The following table holds calculated defect formation energy and maximum shift of a host atom for 8 oxygen interstitials in crystals that contain tellurium. We run all calculations with MACE-MPA-0+D3(BJ) in MACE.

```
crystal       crystal structure                                                                     defect  defect formation energy (eV)  max. shift of a host atom (Å)
TeO2                   P4_12_12                                           O interstitial, cell of 25 atoms                         0.863                          0.339
Te                           C2  O interstitial, −2% biaxial strain in the (11-20) plane, cell of 25 atoms                        -0.624                          0.262
BiTe                      P-3m1                                           O interstitial, cell of 37 atoms                        -0.816                          0.400
Sb2TeSe                    P3m1                                           O interstitial, cell of 37 atoms                        -0.825                          0.486
Bi2Sb2Te3Se3                R3m                                           O interstitial, cell of 31 atoms                        -0.888                          0.487
GaIn3Te4                   P3m1                                           O interstitial, cell of 33 atoms                        -1.238                          0.428
MgZn2Te3                   P3m1                                           O interstitial, cell of 25 atoms                        -1.765                          1.286
Mg2Zn3CdTe6                P3m1                                           O interstitial, cell of 37 atoms                        -2.380                          0.675
```

For maximum shift of a host atom, the values run between 0.262 Å for the O interstitial in Te and 1.286 Å for the O interstitial in MgZn2Te3. As a rule, where the maximum shift of a host atom is larger, the defect formation energy is lower. One departure is seen for the O interstitial in TeO2, whose maximum shift of a host atom of 0.339 Å is larger than the 0.262 Å of the O interstitial in Te, while its defect formation energy of 0.863 eV is higher than the -0.624 eV of the O interstitial in Te. The defects are neutral, and their energies refer to atoms exchanged with the pure elements.